The table below lists the elastic constant C44, shear modulus and minimum direct gap of 11 crystals that contain phosphorus. All values were calculated with LDA in CP2K 2026.2.

| crystal | C44 (GPa) | shear modulus (GPa) | minimum direct gap (eV) |
|---|---|---|---|
| B4P3N (P-43m) | 221.4 | 194.18 | 0.59 |
| Al3BP2N2 (P-4m2) | 130.8 | 100.27 | 0.39 |
| Ga2PN (P-4m2) | 86.8 | 70.60 | 0.53 |
| AlGa2P3 (I-4m2) | 68.0 | 53.70 | 1.64 |
| Al4AsP3 (I-42m) | 61.9 | 47.71 | 1.44 |
| Al2InP3 (I-4m2) | 55.7 | 43.07 | 1.67 |
| GaIn2AsP2 (P3m1) | 32.4 | 36.76 | 0.32 |
| AlIn3Sb3P (R3m) | 22.4 | 26.33 | 0.27 |
| CuAsPCl (P3m1) | 14.5 | 19.15 | 0.59 |
| ZrPCl (P3m1) | 10.5 | 23.48 | 1.81 |
| In2PBr (R3m) | 4.9 | 9.99 | 1.18 |

Broadly, the shear modulus follows the elastic constant C44: a higher elastic constant C44 mostly goes with a higher shear modulus. Compare CuAsPCl with ZrPCl: the elastic constant C44 of CuAsPCl is higher (14.5 GPa against 10.5 GPa), while its shear modulus is lower (19.15 GPa against 23.48 GPa). This runs against the tendency. Averaged over the 3 crystals that contain nitrogen, the elastic constant C44 is 146.3 GPa, compared with 33.8 GPa for the rest. Among these crystals the elastic constant C44 is highest for B4P3N and lowest for In2PBr, with values of 221.4 GPa and 4.9 GPa.